## Calculated surface energy and mean nearest-neighbour distance of films that contain gallium

Below are surface energy and mean nearest-neighbour distance for 16 films that contain gallium, as obtained from calculations with PET-OMAD-S in UPET.

```
crystal,crystal structure,film,surface energy (J/m²),mean nearest-neighbour distance (Å)
Ga2AsP(11-20),P3m1,9.8 Å,0.67,2.367
Ga4InAs2P3(010),Cm,4.0 Å,0.61,2.343
Sc2GaN3(10-10),P-3m1,5.5 Å,2.12,1.951
AlGaBiAs(11-20),R3m,6.5 Å,0.44,2.534
AlGaSbP(11-20),R3m,6.1 Å,0.67,2.415
Al4GaP5(11-20),R3m,7.8 Å,0.99,2.331
YGa3(111),Cu3Au type,14.6 Å,0.96,2.915
Ga3SbAs2(010),Imm2,6.2 Å,0.65,2.488
Ga3Ge2(10-11),R-3m,5.3 Å,0.41,2.606
Ga2SiGeO7(010),Cm,12.2 Å,1.31,1.734
GaIn2P3(010),Imm2,18.2 Å,0.74,2.425
ScGaN2(11-20),P3m1,5.0 Å,1.52,1.928
AlGa2InAs4(11-20),R3m,8.3 Å,0.60,2.465
GaInP2(110),Pmn2_1,3.6 Å,0.78,2.312
AlGa4P5(100),I-4,17.4 Å,1.25,2.355
AlGaPN(010),Cm,8.7 Å,0.82,1.998
```

Where the mean nearest-neighbour distance is larger, the surface energy is usually lower. Compared with Ga4InAs2P3(010), YGa3(111) has a larger mean nearest-neighbour distance (2.915 Å against 2.343 Å) but a higher surface energy (0.96 J/m² against 0.61 J/m²), contrary to the tendency. Averaged over the 3 entries that contain nitrogen, the surface energy is 1.49 J/m², compared with 0.78 J/m² for the rest. The highest surface energy in the table belongs to Sc2GaN3(10-10) (2.12 J/m²), the lowest to Ga3Ge2(10-11) (0.41 J/m²).